Band gaps of crystals of three elements

Calculations with HSEsol in the unnamed code gave the band gaps of 8 crystals of three elements, which are collected in the table. The structures used were those relaxed previously with PBEsol, a separate method. The mean atomic mass in the table is not a result of the calculations. It follows directly from the chemical formula.

\begin{tabular}{lrr}
\hline
crystal & mean atomic mass (u) & band gap (eV) \\
\hline
ZrWN (P4/nmm) & 96.4 & 0.00 \\
NbRu2N3 (I4/mmm) & 56.2 & 0.00 \\
MnAlFe2 (Heusler) & 48.4 & 0.00 \\
BeCuN (P2\_1/c) & 28.9 & 1.48 \\
Si4SnC5 (I-4m2) & 29.1 & 1.91 \\
Y2InN3 (P-3m1) & 55.8 & 2.26 \\
Mg5ZnO6 (P4/mmm) & 23.6 & 4.64 \\
TiSiO4 (P2) & 23.3 & 5.76 \\
\hline
\end{tabular}

The 4 crystals that contain nitrogen have a mean band gap of 0.93 eV. The others have a mean of 3.08 eV. The data indicate that a lower mean atomic mass is usually found alongside a larger band gap. One departure from this concerns Y2InN3 and BeCuN. Although the band gap of Y2InN3 is larger, at 2.26 eV against 1.48 eV, its mean atomic mass is higher, at 55.8 u against 28.9 u.